### Crystals with the fcc structure: lattice parameter a and bulk modulus

The 7 crystals with the fcc structure in this table are compared by lattice parameter a and bulk modulus. The calculations used r2SCAN+rVV10 and were run in VASP 6.6.1.

| crystal | a (Å) | bulk modulus (GPa) |
|---|---|---|
| Ti | 4.099 | 115.75 |
| Ag | 4.083 | 112.79 |
| Pd | 3.897 | 196.01 |
| Ru | 3.779 | 343.27 |
| Cu | 3.568 | 173.70 |
| Co | 3.499 | 223.56 |
| Ni | 3.470 | 225.87 |

Sorted by lattice parameter a, the crystals fall roughly into the reverse order by bulk modulus. A larger lattice parameter a usually comes with a lower bulk modulus. Compare Ru (lattice parameter a 3.779 Å, bulk modulus 343.27 GPa) with Co (lattice parameter a 3.499 Å, bulk modulus 223.56 GPa). The lattice parameter a is larger for Ru, but the bulk modulus is higher, contrary to the tendency. The lattice parameter a ranges from 3.470 Å for Ni to 4.099 Å for Ti.